# Point defects in crystals that contain arsenic, calculated maximum atomic spin moment and maximum gap near the Fermi level

The table lists the maximum atomic spin moment and maximum gap near the Fermi level of 9 point defects in crystals that contain arsenic, calculated with r2SCAN in the unnamed code. The geometries used here had been relaxed with PBEsol.

```
crystal      crystal structure                                                                 defect  max. spin moment of an atom (μB)  max. gap near the Fermi level (eV)
CsKAs2F12                  P-1                                                                 25% Si                             0.171                                 6.0
Al4As3P                   Amm2                            Al vacancy (next to 4 As), cell of 63 atoms                             0.250                                 1.1
NaLiAsPN4                  I-4                                              S-doped, cell of 32 atoms                             0.164                                 1.5
FeAsS                   P2_1/c                                     Fe-on-S antisite, cell of 36 atoms                             2.665                                 0.2
CsAs4F13                   I-4                                              S-doped, cell of 36 atoms                             0.311                                 3.0
RbKAs2F12                  P-1                                             Si-doped, cell of 32 atoms                             0.157                                 6.0
Al3InAs3P                   Pm                                       P interstitial, cell of 33 atoms                             0.141                                 0.7
Al2In2AsP3                  Cm  As vacancy, +0.5% biaxial strain in the (001) plane, cell of 31 atoms                             0.105                                 1.1
ScAl2Ga3As6               P31m                                             Ti-doped, cell of 36 atoms                             0.593                                 1.1
```

Within this set, the maximum atomic spin moment does not follow the maximum gap near the Fermi level in any clear way. The 3 crystals that contain fluorine have a mean maximum gap near the Fermi level of 5.0 eV, the others one of 1.0 eV.